# Crystals with the Heusler structure: lattice parameter a, formation energy and density

This table holds calculated lattice parameter a, formation energy and density for 10 crystals with the Heusler structure. The method is LDA, and the program is GPAW. The mean atomic mass is not a calculated result. It follows from the formula.

| crystal | mean atomic mass (u) | a (Å) | formation energy (eV/atom) | density (g/cm³) |
|---|---|---|---|---|
| TaWMo2 | 139.17 | 6.2866 | −0.1416 | 14.882 |
| HfAlAu2 | 149.85 | 6.4970 | −0.5846 | 14.518 |
| Li2CuBi | 71.60 | 6.3196 | −0.2204 | 7.537 |
| BeGaCo2 | 49.15 | 5.4102 | −0.3480 | 8.246 |
| LiAuPd2 | 104.19 | 6.1500 | −0.2425 | 11.900 |
| Ti2NiMo | 62.59 | 6.0193 | −0.3139 | 7.626 |
| LiCo2Si | 38.22 | 5.3685 | −0.4974 | 6.563 |
| TaGaRu2 | 113.20 | 6.0830 | −0.5578 | 13.362 |
| Ru2SiAs | 76.29 | 5.9300 | −0.2573 | 9.720 |
| TiInCu2 | 72.44 | 6.0888 | −0.1844 | 8.527 |

The largest lattice parameter a belongs to HfAlAu2 (6.4970 Å), the smallest to LiCo2Si (5.3685 Å). The mean atomic mass is mostly higher where the lattice parameter a is larger.

Compare Li2CuBi with TaGaRu2. With 6.3196 Å, Li2CuBi has the larger lattice parameter a (against 6.0830 Å), yet its mean atomic mass of 71.60 u is lower than the 113.20 u of TaGaRu2. The lattice parameter a of TaWMo2 (6.2866 Å) is close to that of Li2CuBi (6.3196 Å). Their mean atomic masses, 139.17 u and 71.60 u, are not.